## Computed distance to the site's neighbours and gap between filled and empty levels in point defects in crystals that contain tantalum

Calculations with r2SCAN in the unnamed plane-wave code give the distance to the site's neighbours and gap between filled and empty levels of the 10 point defects in crystals that contain tantalum listed here.

| crystal | crystal structure | defect | mean distance to neighbours (Å) | gap between filled and empty levels (eV) |
|---|---|---|---|---|
| Sr2TaAlO6 | Fm-3m | 16.7% S | 2.5407 | 4.0 |
| TaNbO5 | Immm | Ti-doped, cell of 28 atoms | 1.9331 | 0.0 |
| Ba2TaAlO6 | Fm-3m | Cd-doped, cell of 40 atoms | 2.1265 | 0.0 |
| TaP | I4_1md | Sc-doped, cell of 36 atoms | 2.5722 | 0.0 |
| LaTa2AgO7 | I-4m2 | Nb-doped, cell of 44 atoms | 2.0100 | 1.7 |
| ScTaO4 | Pc | 6.25% F | 2.1525 | 0.0 |
| Ta2O5 | Cmmm | 12.5% Sn | 2.0475 | 0.0 |
| YTaO4 | P2/c | Ca-doped, cell of 24 atoms | 2.4328 | 0.0 |
| KTaO3 | cubic perovskite | 8.33% N | 2.0312 | 0.0 |
| TaNb2N3 | Cm | 25% W | 2.1961 | 0.0 |

Among these crystals, the distance to the site's neighbours is largest for Sc-doped TaP and smallest for Ti-doped TaNbO5, at 2.5722 Å and 1.9331 Å respectively. The gap between filled and empty levels does not follow the distance to the site's neighbours in any clear way for these crystals.